Computed band gaps for crystals of space group Cm that contain phosphorus

The table lists band gaps for 8 crystals of space group Cm that contain phosphorus, calculated with r2SCAN in GPAW 26.7.0. The crystal structures used here had been relaxed with PBEsol. The mass column is derived from the formula alone.

| crystal | mean atomic mass (u) | band gap (eV) |
|---|---|---|
| KPTeH2O3 | 30.96 | 3.49 |
| NaPTeH2O3 | 28.95 | 3.39 |
| RbPTeH2O3 | 36.76 | 3.36 |
| CsPTeH2O3 | 42.69 | 3.15 |
| Al6PN5 | 21.91 | 2.02 |
| Ga3AsP2 | 57.67 | 1.77 |
| Al2Ga3As3P2 | 54.98 | 1.46 |
| TaNb3As2P2 | 83.93 | 0.00 |

Band gap ranges from 0.00 eV for TaNb3As2P2 to 3.49 eV for KPTeH2O3. Band gap and mean atomic mass tend to move in opposite directions: where band gap is larger, mean atomic mass is usually lower. KPTeH2O3 and Al6PN5 go against this tendency. KPTeH2O3 has the larger band gap (3.49 eV against 2.02 eV), yet its mean atomic mass is higher: 30.96 u against 21.91 u. In the series NaPTeH2O3 3.39 eV, KPTeH2O3 3.49 eV, RbPTeH2O3 3.36 eV, CsPTeH2O3 3.15 eV, band gap goes up at some steps and down at others. For the 4 crystals that contain tellurium, the mean band gap comes to 3.35 eV. The other crystals give 1.31 eV.